## Density of states near the Fermi level and volume per atom for crystals that contain nitrogen

Calculated values (PBEsol, Quantum ESPRESSO) of the density of states near the Fermi level and volume per atom are tabulated for 8 crystals that contain nitrogen. Mean atomic masses are taken from the formulas, not from the calculations.

| crystal | structure | DOS within 0.2 eV of the Fermi level (states/eV per atom) | volume per atom (Å³) | mean atomic mass (u) |
|---|---|---|---|---|
| Al2GaAsN2 | Cm | 0.106 | 14.04 | 37.8 |
| NbV2N3 | P-3m1 | 0.715 | 9.14 | 39.5 |
| Ti2Nb3N5 | I4/mmm | 0.431 | 10.06 | 44.4 |
| Zr4CN3 | Cmmm | 0.281 | 12.03 | 52.4 |
| Zr4NbN5 | I4/mmm | 0.347 | 11.52 | 52.8 |
| WMo3N4 | P-6m2 | 0.361 | 9.85 | 66.0 |
| Ta3Nb2N5 | Cm | 0.061 | 10.63 | 79.9 |
| ZrHf4N5 | I4/mmm | 0.305 | 11.45 | 87.5 |

Where the volume per atom is larger, the density of states near the Fermi level is mostly lower. An exception is Zr4CN3: its volume per atom is larger than that of Ta3Nb2N5 (12.03 Å³ against 10.63 Å³), yet its density of states near the Fermi level is higher (0.281 states/eV per atom against 0.061 states/eV per atom). Split by whether they contain niobium, the crystals give mean volumes per atom of 10.34 Å³ (4 crystals) and 11.84 Å³ (the rest).